Calculated elastic constant C12, elastic constant C11, Young's modulus and minimum optical phonon frequency for crystals of three elements

We look at 16 crystals of three elements. Their elastic constant C12, elastic constant C11, Young's modulus and minimum optical phonon frequency were calculated with PET-OMAD-S. The code was UPET 0.3.1.

| crystal | structure | C12 (GPa) | C11 (GPa) | Young's modulus (GPa) | min. optical phonon at Γ (cm⁻¹) |
|---|---|---|---|---|---|
| HfHg2Se4 | I-4 | 19.5 | 35 | 28.7 | 28.9 |
| CdPtF6 | R-3 | 10.1 | 41 | 37.2 | 110.1 |
| CaSnBi2 | P4/mmm | 41.9 | 61 | 37.9 | 55.4 |
| GeSn2S3 | P-3m1 | 32.4 | 99 | 75.2 | -45.7 |
| LaSiGe | P6_3/mmc | 72.1 | 106 | 79.7 | 72.1 |
| InTlPt | half-Heusler | 74.7 | 114 | 53.4 | 108.0 |
| Mg2SnS3 | P-3m1 | 41.1 | 116 | 103.4 | 79.1 |
| CuAuSn | I4/mmm | 79.9 | 132 | 81.9 | 34.4 |
| Al4AuPd | R-3m | 82.1 | 165 | 101.2 | 76.3 |
| Ni2NF | P-4m2 | 47.4 | 210 | 123.5 | 164.4 |
| AlCN2 | P6_3/mmc | 105.5 | 266 | 320.8 | 197.8 |
| Sc3InN4 | I4/mmm | 107.0 | 357 | 325.3 | 169.1 |
| Al2GaN3 | P3m1 | 117.4 | 367 | 275.2 | 144.0 |
| Zr5C2N3 | R-3m | 125.9 | 417 | 362.9 | 104.6 |
| ZrHf2C3 | I4/mmm | 167.7 | 420 | 369.2 | 118.0 |
| VW3N4 | P-6m2 | 201.8 | 564 | 398.1 | 74.1 |

VW3N4 has the highest elastic constant C12, at 201.8 GPa. CdPtF6 has the lowest, at 10.1 GPa. Elastic constant C11 and elastic constant C12 tend to go together. Where the elastic constant C11 is higher, the elastic constant C12 is usually higher too.

Compare Mg2SnS3 with LaSiGe. Mg2SnS3 has the higher elastic constant C11: 116 GPa against 106 GPa. Its elastic constant C12 is lower, though: 41.1 GPa against 72.1 GPa. A further exception is Ni2NF compared with InTlPt. Ni2NF has a higher elastic constant C11 (210 GPa vs. 114 GPa), but its elastic constant C12 is lower (47.4 GPa vs. 74.7 GPa). For the 3 crystals that contain carbon, the mean elastic constant C12 comes to 133.0 GPa. For all other crystals, it comes to 71.3 GPa. Look for negative values in the phonon table. Each one is an imaginary frequency. Where one appears, the structure is not stable in this form.